**Volume per atom and Fermi velocity of crystals of two elements**

The table below lists the volume per atom and Fermi velocity of 9 crystals of two elements, all calculated with LDA in SIESTA.

<table>
<tr><th>crystal</th><th>structure</th><th>volume per atom (Å³)</th><th>mean Fermi velocity (×10⁵ m/s)</th></tr>
<tr><td>NiB</td><td>CsCl type</td><td>7.574</td><td>6.06</td></tr>
<tr><td>MoN</td><td>NiAs type</td><td>9.706</td><td>7.05</td></tr>
<tr><td>Cu3Pt</td><td>Cu3Au type</td><td>11.899</td><td>5.43</td></tr>
<tr><td>RhRu</td><td>P3m1</td><td>13.255</td><td>4.83</td></tr>
<tr><td>AgRh</td><td>P3m1</td><td>14.683</td><td>3.45</td></tr>
<tr><td>WAs</td><td>I4_1md</td><td>15.935</td><td>4.10</td></tr>
<tr><td>PdSe</td><td>NiAs type</td><td>17.850</td><td>4.66</td></tr>
<tr><td>Mg2Ni</td><td>antifluorite</td><td>17.876</td><td>8.07</td></tr>
<tr><td>CdTe</td><td>rock salt</td><td>26.562</td><td>6.00</td></tr>
</table>

The volume per atom ranges from 7.574 Å³ for NiB to 26.562 Å³ for CdTe. For these crystals, the volume per atom and the Fermi velocity appear to be unrelated. Although the volume per atom is almost equal for PdSe (17.850 Å³) and Mg2Ni (17.876 Å³), the Fermi velocity differs markedly, 4.66 ×10⁵ m/s against 8.07 ×10⁵ m/s.